Computed values of band gaps in crystals of space group I4_1/amd

The workflow computed band gaps for 6 crystals of space group I4_1/amd. It used PBE0 as the method and VASP as the program. The results are collected in the following table. The calculations start from structures that had already been relaxed with r2SCAN. Unlike the other values, the mean atomic mass requires no calculation. The formula determines it.

```
crystal,mean atomic mass (u),band gap (eV)
LuVSe4,90.3,1.672
LuVS4,59.0,2.115
BiVO4,54.0,4.457
LuVO4,48.3,5.143
ScAsO4,30.6,6.598
ScPO4,23.3,7.446
```

The largest band gap in the table is that of ScPO4, 7.446 eV. The smallest is that of LuVSe4, 1.672 eV. The order by band gap is the exact reverse of the order by mean atomic mass. Going down the group in the series LuVO4 5.143 eV, LuVS4 2.115 eV, LuVSe4 1.672 eV, the band gap decreases at every step.